# Computed minimum direct gaps of crystals of two elements

FLEUR MaX-R8.1 calculations with LDA (VWN) give the minimum direct gaps of the 8 crystals of two elements listed here. The underlying crystal structures were obtained by relaxation with rev-vdW-DF2. Mean atomic masses derive from the chemical formulas, not from the calculations.

<table>
<tr><th>crystal</th><th>structure</th><th>minimum direct gap (eV)</th><th>mean atomic mass (u)</th></tr>
<tr><td>BN</td><td>NiAs type</td><td>5.115</td><td>12.4</td></tr>
<tr><td>BN</td><td>wurtzite</td><td>8.131</td><td>12.4</td></tr>
<tr><td>MgCl2</td><td>R-3m</td><td>5.120</td><td>31.7</td></tr>
<tr><td>GaP</td><td>P6_3/mmc</td><td>0.785</td><td>50.3</td></tr>
<tr><td>CdBr2</td><td>R-3m</td><td>2.593</td><td>90.7</td></tr>
<tr><td>InBr</td><td>Cmcm</td><td>1.162</td><td>97.4</td></tr>
<tr><td>GeTe</td><td>rock salt</td><td>0.381</td><td>100.1</td></tr>
<tr><td>HgI2</td><td>P4_2/nmc</td><td>0.871</td><td>151.5</td></tr>
</table>

A larger minimum direct gap tends to go with a lower mean atomic mass. Counter to this, the mean atomic mass of InBr (97.4 u) is higher than that of GaP (50.3 u), although InBr has the larger minimum direct gap (1.162 eV against 0.785 eV). BN (wurtzite) has the largest minimum direct gap (8.131 eV), GeTe the smallest (0.381 eV).